Here is a table of 15 crystals that contain silver with their Debye temperature, bulk modulus and volume per atom, all calculated with PET-OMAD-S in UPET.

```
crystal	elastic Debye temperature (K)	bulk modulus (GPa)	volume per atom (Å³)
SrAg2Si2 (I4/mmm)	331.32	77.71	19.53
AlCuAg (R3m)	328.92	114.47	14.49
GaAg2BSeS3 (P1)	262.21	69.79	18.93
BaAgSF (P4/nmm)	261.05	56.52	20.27
AgPd3 (Cu3Au type)	258.85	158.27	15.00
Ag5Pt3 (R-3m)	252.53	165.51	15.82
Mg4NiAg3Sb4 (P-43m)	240.36	67.30	21.39
InCuAg2 (P3m1)	216.27	99.42	16.88
KNa3Ag8S6 (Cm)	199.25	39.85	20.24
CdAg2SiSe4 (I-42m)	190.08	56.01	24.95
NbAg3TeS3 (R3m)	183.43	27.29	27.08
Cs2InAgBr3Cl3 (Cmmm)	161.90	22.73	30.84
Cs2AgBiBr6 (Fm-3m)	138.56	25.29	35.00
Ag6BiPS6 (R3)	138.38	38.89	21.01
Ag2ICl (P3m1)	93.91	32.71	29.51
```

Of all the entries, SrAg2Si2 comes out with the highest Debye temperature (331.32 K) and Ag2ICl with the lowest (93.91 K). Crystals with a higher bulk modulus tend to have a higher Debye temperature as well, though this is a tendency rather than a strict rule. An example that does not fit is Ag5Pt3 against SrAg2Si2: 165.51 GPa against 77.71 GPa in bulk modulus, but 252.53 K against 331.32 K in Debye temperature, so the Debye temperature of Ag5Pt3 is lower.